Crystals that contain oxygen compared by mean nearest-neighbour distance, band gap and density

The table below gives the calculated mean nearest-neighbour distance, band gap and density of 14 crystals that contain oxygen, obtained with rev-vdW-DF2 in VASP 6.6.1.

| crystal | structure | mean nearest-neighbour distance (Å) | band gap (eV) | density (g/cm³) |
|---|---|---|---|---|
| LaSnO | P4/nmm | 2.63 | 0.0 | 6.5 |
| ZnO | wurtzite | 1.99 | 0.7 | 5.6 |
| AlPO4 | I-42m | 1.61 | 4.6 | 2.8 |
| H2SeO4 | P2_12_12_1 | 1.27 | 3.2 | 3.0 |
| MnBiO3 | cubic perovskite | 2.10 | 0.0 | 8.9 |
| Cr3AlCl4O4 | Amm2 | 2.07 | 0.8 | 3.5 |
| Mo3TeO12 | Pm | 1.80 | 0.0 | 5.0 |
| MoO2 | I4_1/amd | 2.01 | 0.0 | 5.5 |
| Zn2Ge3Pb3O8 | P4mm | 2.12 | 0.2 | 6.8 |
| LiHO | P4/nmm | 1.30 | 4.1 | 1.5 |
| NiPt3O8 | P-3m1 | 1.97 | 0.6 | 9.4 |
| FeO4 | C2/c | 1.61 | 0.7 | 3.0 |
| SnPbO2 | Pbcm | 2.18 | 1.5 | 7.8 |
| CdSn5O6 | Pm | 2.19 | 0.0 | 6.2 |

At the top end, LaSnO reaches a mean nearest-neighbour distance of 2.63 Å, and at the bottom end H2SeO4 has 1.27 Å. On the whole, the mean nearest-neighbour distance is larger where the density is higher. Compare NiPt3O8 and CdSn5O6: 9.4 g/cm³ against 6.2 g/cm³ for the density, but 1.97 Å against 2.19 Å for the mean nearest-neighbour distance, so the mean nearest-neighbour distance of NiPt3O8 is smaller despite its higher density.